Lead vacancies: outward shift of the neighbours, defect formation energy and maximum shift of a host atom

Below are PBE results for 18 lead vacancies. The calculations were run in the unnamed plane-wave code and give the outward shift of the neighbours, defect formation energy and maximum shift of a host atom of each crystal.

| crystal | crystal structure | defect | mean outward shift of neighbours (Å) | defect formation energy (eV) | max. shift of a host atom (Å) |
|---|---|---|---|---|---|
| CrPb2O5 | C2/m | Pb vacancy (3-fold site), cell of 31 atoms | 0.46 | 3.82 | 0.93 |
| PbO | – | Pb vacancy, sheet, cell of 35 atoms | 0.35 | 1.99 | 0.36 |
| ScNbPb2O6 | Amm2 | Pb vacancy, cell of 29 atoms | 0.26 | 4.36 | 0.41 |
| Pb4TeSeS2 | R3m | Pb vacancy (next to 6 S), cell of 31 atoms | 0.19 | 2.23 | 0.28 |
| Pb7SeS6 | C2/m | Pb vacancy (site 4 of 4), cell of 27 atoms | 0.15 | 2.32 | 0.18 |
| Ba3HfPb2O9 | P4/mmm | Pb vacancy, cell of 29 atoms | 0.07 | 7.51 | 0.25 |
| SnPbTe2 | C2/m | Pb vacancy, cell of 31 atoms | 0.00 | 1.20 | 0.20 |
| ZrTiPb2O6 | P4mm | Pb vacancy, cell of 29 atoms | -0.01 | 3.98 | 0.65 |
| CdPb5Te6 | C2/m | Pb vacancy (site 1 of 3), cell of 23 atoms | -0.02 | 1.93 | 0.24 |
| SiGe2Pb3C6 | P31m | Pb vacancy, cell of 35 atoms | -0.04 | 3.56 | 0.19 |
| InPt5Pb | P4/mmm | Pb vacancy, cell of 27 atoms | -0.05 | 3.28 | 0.06 |
| GePb3C2 | P3m1 | Pb vacancy (next to 1 C), cell of 23 atoms | -0.07 | -0.38 | 0.77 |
| Ti2CdPb | I4/mmm | Pb vacancy, cell of 31 atoms | -0.07 | 1.59 | 0.21 |
| GaHg2PtPb2 | R-3m | Pb vacancy, cell of 23 atoms | -0.15 | 0.93 | 0.45 |
| CdPbTe2 | – | Pb vacancy, sheet, cell of 35 atoms | -0.23 | 0.46 | 0.48 |
| Ge3Pb | P-4m2 | Pb vacancy, cell of 31 atoms | -0.52 | 1.76 | 0.67 |
| SiGe2Pb | P3m1 | Pb vacancy (next to 4 Ge), cell of 31 atoms | -0.65 | 0.62 | 0.81 |
| GePb2 | I-4m2 | Pb vacancy (next to 4 Ge), cell of 29 atoms | -0.93 | 1.05 | 0.94 |

Of all crystals listed, the Pb vacancy in CrPb2O5 has the largest outward shift of the neighbours (0.46 Å). The Pb vacancy in GePb2 has the smallest outward shift of the neighbours (-0.93 Å). Crystals with a higher defect formation energy tend to have a larger outward shift of the neighbours. The trend is not strict. An example against the trend is the Pb vacancy in ZrTiPb2O6. Its defect formation energy of 3.98 eV exceeds the 1.99 eV of the Pb vacancy in PbO. Its outward shift of the neighbours of -0.01 Å is nonetheless smaller than that of the Pb vacancy in PbO, which is 0.35 Å. The mean outward shift of the neighbours is -0.44 Å for the 5 crystals that contain germanium. It is 0.07 Å for all other crystals listed. The defects considered here carry no charge. Atoms removed or added are exchanged with the pure elements.